## Films with (100) faces that contain tellurium: electron affinity, minimum direct gap and ionisation energy

The table below lists the electron affinity, minimum direct gap and ionisation energy of 10 films with (100) faces that contain tellurium, all calculated with HSE06@PBE in GPAW 26.7.0. These calculations start from structures that had already been relaxed with PBEsol.

```
crystal,crystal structure,film,electron affinity (eV),minimum direct gap (eV),ionisation energy (eV)
SnPb3Te2Se2(100),C2/m,21.6 Å,3.6,0.493,4.08
TeSe5(100),C2,21.1 Å,4.8,1.034,5.74
Mg2HgTe2Se(100),Imm2,4.5 Å,3.4,2.610,5.99
Zn3Te2Se(100),Imm2,6.3 Å,3.4,2.758,5.89
Pb5Te2Se3(100),C2/m,12.7 Å,3.7,1.379,5.06
Zn2HgTe2Se(100),Imm2,8.6 Å,3.7,1.941,5.69
TeSe(100),C2,22.3 Å,4.7,0.856,5.30
LiBiTeSe(100),Pmn2_1,4.5 Å,3.4,1.817,5.20
GaInTe5(100),I-4,11.9 Å,4.1,1.684,5.78
CdPb3Te4(100),C2/m,21.9 Å,3.4,1.113,4.35
```

Looking at the ionisation energy, the values span from 4.08 eV for SnPb3Te2Se2(100) to 5.99 eV for Mg2HgTe2Se(100). On the whole, the minimum direct gap follows the ionisation energy: where the ionisation energy is higher, the minimum direct gap tends to be larger too. TeSe5(100) and LiBiTeSe(100) break the pattern: TeSe5(100) has the higher ionisation energy of the two (5.74 eV versus 5.20 eV), and still its minimum direct gap (1.034 eV) is smaller than that of LiBiTeSe(100) (1.817 eV).